**Calculated mean nearest-neighbour distances of crystals that contain selenium**

Calculated mean nearest-neighbour distances are given for 13 crystals that contain selenium. The calculations used LDA and were run in SIESTA 5.4.2. Unlike the other columns, the mean atomic mass is obtained from the formula and not computed.

```
crystal,mean nearest-neighbour distance (Å),mean atomic mass (u)
Mo2SeS3 (P-3m1),2.414,61.18
AlGa4InSe3S3 (Cm),2.393,62.82
WMo3Se2S6 (Cm),2.411,68.50
GeSnSe2S2 (Pm),2.533,68.90
Cu3AsSe4 (I-42m),2.379,72.68
Ag4SnSe2S2 (P-42_1m),2.541,85.81
InSe (rock salt),2.904,96.90
LiIn2BiSe2 (I-4m2),2.605,100.58
CdHgSeS (I-4m2),2.551,106.01
Ta2Se5 (Pbam),2.421,108.11
HgPbSeS (P6_3mc),2.653,129.71
HgSe (rock salt),2.810,139.78
Pb3Te2Se (P-3m1),3.131,159.30
```

Crystals with a larger mean nearest-neighbour distance tend to have a higher mean atomic mass as well, though not in every case. The tendency does not hold for Mo2SeS3 compared with Cu3AsSe4. With a larger mean nearest-neighbour distance (2.414 Å, against 2.379 Å for Cu3AsSe4), Mo2SeS3 has a lower mean atomic mass, 61.18 u against 72.68 u.